The table lists the volume per atom and density of 7 crystals that contain tin, calculated with optB88-vdW+U in VASP 6.6.1. The calculations do not produce the mean atomic mass. It comes directly from the chemical formula.

```
crystal    structure  volume per atom (Å³)  density (g/cm³)  mean atomic mass (u)
Ba2SnPbO6     P4/mmm                  15.5             7.46                  69.7
CeSnO4        P4/nmm                  12.7             7.06                  53.8
CeSnO4        P4/mmm                  12.7             7.03                  53.8
SnO2        fluorite                  11.3             7.40                  50.2
Sr2NbSnO6     P4/mmm                  13.9             5.79                  48.3
Sr2ZrSnO6     P4/mmm                  14.1             5.68                  48.1
Sr2TiSnO6     P4/mmm                  13.0             5.58                  43.8
```

The density does not follow the volume per atom in any clear way here. Density is the mean atomic mass divided by the volume per atom. With the mass in u and the volume in Å³, multiplying by 1.6605 gives the density in g/cm³. The largest volume per atom belongs to Ba2SnPbO6 (15.5 Å³), the smallest to SnO2 (11.3 Å³).